# Minimum direct gaps of crystals that contain oxygen

These 13 crystals that contain oxygen are listed with their minimum direct gaps, which we calculated with r2SCAN in GPAW. Structure relaxation was done first, with LDA, and the values here build on those structures. Mean atomic mass is read off the composition, so it is not a result of the runs.

<table>
<tr><th>crystal</th><th>structure</th><th>minimum direct gap (eV)</th><th>mean atomic mass (u)</th></tr>
<tr><td>W2MoO9</td><td>P4/mmm</td><td>0.936</td><td>50.6</td></tr>
<tr><td>HfO2</td><td>P4_2/nmc</td><td>5.382</td><td>70.2</td></tr>
<tr><td>Ba2ZrSnO6</td><td>Fm-3m</td><td>5.131</td><td>58.1</td></tr>
<tr><td>AlGaO3</td><td>R3c</td><td>5.084</td><td>28.9</td></tr>
<tr><td>Li8SnO6</td><td>P6_3cm</td><td>3.132</td><td>18.0</td></tr>
<tr><td>LaYO3</td><td>P3m1</td><td>4.893</td><td>55.2</td></tr>
<tr><td>Ba2ZrPbO6</td><td>P4/mmm</td><td>2.526</td><td>66.9</td></tr>
<tr><td>CsKO</td><td>half-Heusler</td><td>2.823</td><td>62.7</td></tr>
<tr><td>BaNaZrNbO6</td><td>F-43m</td><td>2.895</td><td>44.0</td></tr>
<tr><td>MgSnO3</td><td>R-3</td><td>3.870</td><td>38.2</td></tr>
<tr><td>La2TiRuO6</td><td>Fm-3m</td><td>1.199</td><td>52.3</td></tr>
<tr><td>MgTiO3</td><td>R-3</td><td>4.176</td><td>24.0</td></tr>
<tr><td>BaNaZrBiO6</td><td>F-43m</td><td>2.256</td><td>55.7</td></tr>
</table>

HfO2 has the largest minimum direct gap in the table, 5.382 eV, while W2MoO9 has the smallest, 0.936 eV. Plot mean atomic mass against minimum direct gap for this set and you get a scatter without an obvious trend. The minimum direct gap barely separates Ba2ZrSnO6 (5.131 eV) from AlGaO3 (5.084 eV). The mean atomic mass does: 58.1 u against 28.9 u.